For 13 films with (010) faces, the work function and density of states near the Fermi level were calculated with r2SCAN in VASP 6.6.1, and the results are collected below. The crystal structures had been relaxed beforehand with a different method, PBEsol.

```
crystal         crystal structure    film  work function (eV)  DOS within 0.2 eV of the Fermi level (states/eV per atom)
PtIr(010)                    Pmmn   7.7 Å               5.629                                                       1.28
NbW2MoSi8(010)               Cmmm   4.0 Å               4.510                                                       0.98
TiNiSi(010)                  Pnma   3.6 Å               4.469                                                       0.74
YNi(010)                     Pnma   8.1 Å               3.428                                                       0.68
CoNiB2(010)                  Amm2   7.2 Å               5.039                                                       0.54
TcO2(010)                  P2_1/c   4.8 Å               5.418                                                       0.46
Mg3NiC4(010)                 Immm   6.5 Å               4.020                                                       0.44
Ta3B4(010)                   Immm   8.2 Å               4.655                                                       0.43
PtGe2(010)                   Pnnm  15.5 Å               4.650                                                       0.41
Al3Cu2Ir(010)                Cmmm   6.3 Å               4.775                                                       0.32
AlCuAg(010)                  Imm2   6.3 Å               4.150                                                       0.28
NiSi(010)                    Pmmn   8.2 Å               4.925                                                       0.27
AuSe(010)                    C2/m   3.8 Å               4.362                                                       0.20
```

Among these crystals, YNi(010) has the smallest work function, 3.428 eV, and PtIr(010) the largest, 5.629 eV. For these crystals, there is no evident connection between the density of states near the Fermi level and the work function.